Below are the maximum zone-centre phonon frequency without LO shift and lattice parameter a for 8 crystals of space group I-4m2 that contain arsenic, calculated with PBE as implemented in the unnamed code.

```
crystal	max. phonon at Γ, no LO shift (cm⁻¹)	a (Å)
GaIn4Sb3As2	211.89	4.5077
Ga3As2P	335.99	4.0082
RbCa2AsSe	235.86	5.0010
RbCd2AsSe	183.50	4.7720
Al3As2P	416.48	3.9998
RbMg2AsSe	308.65	4.7280
RbHg2AsSe	168.24	4.8081
In3As2P	286.00	4.3243
```

The lattice parameter a and the maximum zone-centre phonon frequency without LO shift broadly run against each other here: where the first is larger, the second is usually lower. One pair that goes against the trend is RbCa2AsSe and RbCd2AsSe. The lattice parameter a is 5.0010 Å for RbCa2AsSe and 4.7720 Å for RbCd2AsSe, while the maximum zone-centre phonon frequency without LO shift is 235.86 cm⁻¹ and 183.50 cm⁻¹, so the maximum zone-centre phonon frequency without LO shift of RbCa2AsSe is higher despite its larger lattice parameter a. The maximum zone-centre phonon frequency without LO shift decreases monotonically through Al3As2P 416.48 cm⁻¹, Ga3As2P 335.99 cm⁻¹, In3As2P 286.00 cm⁻¹, which differ only by one element moving down its group.